Work function, mean nearest-neighbour distance and density of states near the Fermi level across films with (001) faces that contain antimony

Let's start with the table. It has 8 films with (001) faces that contain antimony, and the work function, mean nearest-neighbour distance and density of states near the Fermi level for each come from calculations with PBEsol in VASP 6.6.1.

| crystal | crystal structure | film | work function (eV) | mean nearest-neighbour distance (Å) | DOS within 0.2 eV of the Fermi level (states/eV per atom) |
|---|---|---|---|---|---|
| CoSb2(001) | P2_1/c | 8.6 Å | 4.54 | 2.45 | 0.587 |
| Ni3Sb4(001) | C2/m | 15.7 Å | 4.48 | 2.54 | 0.536 |
| Ni3Sn2Sb2(001) | C2/m | 15.4 Å | 4.47 | 2.56 | 0.509 |
| Y2Al3SbAs(001) | – | 14 Å, Sb at the surface | 4.00 | 2.79 | 0.322 |
| ZrSb(001) | – | 8 Å, Sb at the surface | 3.98 | 2.89 | 0.562 |
| LaSb(001) | rock salt | 19.4 Å | 3.96 | 3.19 | 0.122 |
| LaYSb2(001) | – | 12 Å, La at the surface | 3.79 | 3.06 | 0.163 |
| Ba2BiSb2(001) | Immm | 15.0 Å | 1.50 | 3.30 | 0.498 |

There's a tendency here in the other direction. Where the mean nearest-neighbour distance is larger, the work function is usually smaller. Not every crystal fits, though. LaSb(001) has a mean nearest-neighbour distance of 3.19 Å against 3.06 Å for LaYSb2(001), but its work function, at 3.96 eV, is larger than the 3.79 eV of LaYSb2(001). Among these crystals, CoSb2(001) has the largest work function, 4.54 eV, while Ba2BiSb2(001) has the smallest, 1.50 eV.